### Calculated distance to the site's neighbours and maximum gap near the Fermi level for point defects in crystals that contain sulfur

Calculated distance to the site's neighbours and maximum gap near the Fermi level are given for 10 point defects in crystals that contain sulfur. The calculations were done with r2SCAN in VASP 6.6.1.

```
crystal    crystal structure                      defect  mean distance to neighbours (Å)  max. gap near the Fermi level (eV)
KYS2                    R-3m                    7.14% As                           2.8803                               1.554
Mg2InCuS4              I-42m  Ag-doped, cell of 32 atoms                           2.5288                               1.582
BaS                rock salt                      25% La                           3.1322                               1.860
ZnS                   P6_3mc                    6.25% Sb                           2.6940                               1.237
MgZn2CdS4               P3m1  In-doped, cell of 32 atoms                           2.5848                               1.993
CdZnS2                 P-4m2                    12.5% In                           2.5531                               1.747
AlAgS2                 I-42d  Hg-doped, cell of 32 atoms                           2.5276                               2.098
CuBS2                  I-42d  Si-doped, cell of 32 atoms                           2.1484                               1.883
LiHS                  Pmc2_1  Br-doped, cell of 24 atoms                           2.5097                               2.553
CuInS2                 P-4m2                      25% Zn                           2.3538                               0.732
```

Of all entries, the maximum gap near the Fermi level of Br-doped LiHS is largest (2.553 eV). That of CuInS2 with 25% Zn is smallest (0.732 eV). In this table, no clear relation is seen between maximum gap near the Fermi level and distance to the site's neighbours. The crystals that contain copper number 3. A mean maximum gap near the Fermi level of 1.399 eV is found for them, against 1.863 eV for the rest. Compare BaS with 25% La and Si-doped CuBS2. Their maximum gap near the Fermi level is close (1.860 eV, 1.883 eV). Their distance to the site's neighbours clearly differs (3.1322 Å, 2.1484 Å).